### Calculated surface energy, electron affinity and minimum direct gap of films that contain zirconium

Below are the surface energy, electron affinity and minimum direct gap of 9 films that contain zirconium. All values come from calculations with PBE in the unnamed plane-wave code.

| crystal | crystal structure | film | surface energy (J/m²) | electron affinity (eV) | minimum direct gap (eV) |
|---|---|---|---|---|---|
| ZrSO(100) | P4/nmm | 3.6 Å | 0.30 | 4.36 | 2.25 |
| ZrGeTe4(110) | Cmc2_1 | 11.6 Å | 0.50 | 4.26 | 0.52 |
| BaZrO3(100) | I4/mcm | 6.0 Å | 0.86 | 1.25 | 3.55 |
| Sr2ZrSnO6(100) | P4/mbm | 5.8 Å | 0.88 | 2.75 | 2.79 |
| Sr2ZrTiO6(100) | I4/m | 11.4 Å | 0.93 | 3.05 | 2.98 |
| ZrGeO4(010) | Cmmm | 10.1 Å | 1.09 | 6.22 | 0.72 |
| Sr2ZrHfO6(100) | I4/m | 8.7 Å | 1.11 | 2.22 | 3.65 |
| ZrO2(010) | Pca2_1 | 5.1 Å | 1.37 | 3.94 | 3.34 |
| ZrHfO4(100) | P2_1 | 10.2 Å | 1.49 | 3.72 | 3.52 |

No crystal in the table has a minimum direct gap above that of Sr2ZrHfO6(100), which is 3.65 eV, and none has one below that of ZrGeTe4(110), which is 0.52 eV. Crystals with a larger minimum direct gap tend to have a smaller electron affinity, though not without exception. The trend does not hold for ZrO2(010) and Sr2ZrSnO6(100). Although ZrO2(010) has the larger minimum direct gap, 3.34 eV compared with 2.79 eV, its electron affinity of 3.94 eV is larger than that of Sr2ZrSnO6(100), 2.75 eV.